This table gives 14 crystals that contain nitrogen with their density of states near the Fermi level and Poisson's ratio, calculated in CP2K with rev-vdW-DF2.

```
crystal,DOS within 0.2 eV of the Fermi level (states/eV per atom),Poisson's ratio
WN (wurtzite),0.68,0.3877
TiMoN2 (P4/mmm),0.60,0.3252
TaNbN (P4/nmm),0.58,0.3125
NbN (rock salt),0.50,0.3221
HfTiN2 (P4/mmm),0.42,0.2350
TiNbCN (P4/mmm),0.38,0.2311
ZrNbCN (P4/mmm),0.37,0.2284
HfNbCN (P4/mmm),0.35,0.2377
ZrN (rock salt),0.33,0.2486
NbN (NiAs type),0.31,0.2518
HfN (rock salt),0.30,0.2478
InBSbN (P3m1),0.15,0.2826
NbN (WC type),0.12,0.2256
ScN (rock salt),0.02,0.1888
```

WN has the highest Poisson's ratio at 0.3877. ScN has the lowest Poisson's ratio at 0.1888. Crystals with a higher density of states near the Fermi level mostly have a higher Poisson's ratio, with some exceptions. TiNbCN and InBSbN go against this: TiNbCN has the higher density of states near the Fermi level (0.38 states/eV per atom against 0.15 states/eV per atom) but the lower Poisson's ratio (0.2311 against 0.2826).